For 11 crystals of space group Pmmn, we worked out the formation energy and mean nearest-neighbour distance. The method was PBE, and the program was VASP. The table shows the values. The mean atomic mass is fixed by the formula. The calculations do not change it.

| crystal | formation energy (eV/atom) | mean nearest-neighbour distance (Å) | mean atomic mass (u) |
|---|---|---|---|
| BaLi2Si | -0.281 | 2.862 | 45 |
| Pt4SiGe | -0.332 | 2.431 | 147 |
| Pd4SiPb | -0.354 | 2.483 | 110 |
| Ni4SiGe | -0.389 | 2.358 | 56 |
| CdPbTeS | -0.395 | 2.898 | 120 |
| Pd4SiGe | -0.444 | 2.497 | 88 |
| AlNi | -0.451 | 2.466 | 43 |
| Ag2BrF | -0.675 | 2.547 | 79 |
| CaCu2O3 | -1.380 | 1.947 | 36 |
| CsNa2BO3 | -1.950 | 1.912 | 34 |
| Na2BrF | -2.086 | 2.509 | 36 |

In the table, the formation energy ranges from -2.086 eV/atom for Na2BrF to -0.281 eV/atom for BaLi2Si. So BaLi2Si has the highest formation energy and Na2BrF the lowest formation energy. Crystals with a higher formation energy mostly have a higher mean atomic mass as well. This is a trend, not a strict rule. Compare BaLi2Si with CdPbTeS. The formation energy is higher for BaLi2Si (-0.281 eV/atom) than for CdPbTeS (-0.395 eV/atom). But the mean atomic mass of BaLi2Si (45 u) is lower than that of CdPbTeS (120 u).